In this example, 16 sheets that contain oxygen are compared. Their electron affinity and ionisation energy were calculated with HSE06@PBE, using GPAW. Before these calculations, the crystal structures had been relaxed with r2SCAN+D3(BJ).

| crystal | form | electron affinity (eV) | ionisation energy (eV) |
|---|---|---|---|
| NbI2O | 3 layers | 3.811 | 5.5 |
| SnO2 | 2 layers | 5.548 | 9.6 |
| SnO | 2 layers | 2.909 | 5.8 |
| ZnH2O2 | 3 layers | 1.131 | 5.4 |
| LiHO | 3 layers | 0.834 | 6.4 |
| AgNO2 | 3 layers | 5.049 | 7.4 |
| CdH2O2 | 4 layers | 2.103 | 5.6 |
| BiBrO | 3 layers | 4.646 | 7.7 |
| PtO2 | 3 layers | 5.075 | 8.0 |
| As2O3 | 2 layers | 1.703 | 6.7 |
| SbAsO4 | 2 layers | 2.476 | 7.3 |
| SbPO4 | single layer | 1.697 | 7.6 |
| ZrMo2O8 | single layer | 4.888 | 10.0 |
| AsPO4 | 2 layers | 3.959 | 10.1 |
| Mg2H2O3 | single layer | 0.860 | 5.1 |
| TeSeO6 | 2 layers | 6.241 | 10.5 |

The electron affinity ranges from 0.834 eV for LiHO to 6.241 eV for TeSeO6. A higher ionisation energy mostly goes with a larger electron affinity in this table, but not in every case. The trend does not hold everywhere. Compared with NbI2O, SbPO4 has a higher ionisation energy (7.6 eV against 5.5 eV), but its electron affinity is smaller (1.697 eV against 3.811 eV). A second case of this kind is given by AsPO4 and AgNO2. The ionisation energy is 10.1 eV for AsPO4 and 7.4 eV for AgNO2, so it is higher for AsPO4. The electron affinity, however, is 3.959 eV for AsPO4 and 5.049 eV for AgNO2, which means that it is smaller for AsPO4. AgNO2 and SbAsO4 have nearly the same ionisation energy, 7.4 eV and 7.3 eV, but clearly different values of electron affinity: 5.049 eV for AgNO2 and 2.476 eV for SbAsO4.